## Table of maximum shift of a host atom and defect formation energy for magnesium vacancies

This section reports the maximum shift of a host atom and defect formation energy of 10 magnesium vacancies. The values were calculated with MACE, using MACE-MPA-0.

\begin{tabular}{lrrrr}
\hline
crystal & crystal structure & defect & max. shift of a host atom (Å) & defect formation energy (eV) \\
\hline
CaMgSi & Pnma & Mg vacancy, cell of 23 atoms & 0.20 & 1.5 \\
Mg3Zn2O5 & R-3m & Mg vacancy (site 1 of 2), cell of 39 atoms & 0.16 & 5.5 \\
Mg2SiSnN4 & I-4 & Mg vacancy (site 1 of 2), cell of 31 atoms & 0.12 & 5.2 \\
Mg2Sn & P-62m & Mg vacancy (next to 8 Mg and 4 Sn), cell of 35 atoms & 0.21 & 0.4 \\
MgCdSeS & Pmm2 & Mg vacancy (site 1 of 3), cell of 23 atoms & 0.09 & 4.1 \\
Mg14HfSn & Amm2 & Mg vacancy (site 7 of 7), cell of 31 atoms & 0.08 & 1.0 \\
Mg4Se3S & Pm & Mg vacancy (site 4 of 4), cell of 31 atoms & 0.14 & 3.9 \\
Mg2GeSnO6 & R3 & Mg vacancy (site 1 of 2), cell of 39 atoms & 0.19 & 7.5 \\
Mg2ZnO3 & C2/m & Mg vacancy (site 1 of 3), cell of 35 atoms & 0.17 & 5.6 \\
Mg4TeSe3 & Cm & Mg vacancy (site 2 of 4), cell of 31 atoms & 0.31 & 3.0 \\
\hline
\end{tabular}

The smallest maximum shift of a host atom was calculated for the Mg vacancy in Mg14HfSn, 0.08 Å, whereas the Mg vacancy in Mg4TeSe3 reaches the largest maximum shift of a host atom in the set, 0.31 Å. Within this set, the maximum shift of a host atom cannot be inferred from the defect formation energy in any clear way.

Energies are given for neutral defects, with the pure elements as reference for the exchanged atoms.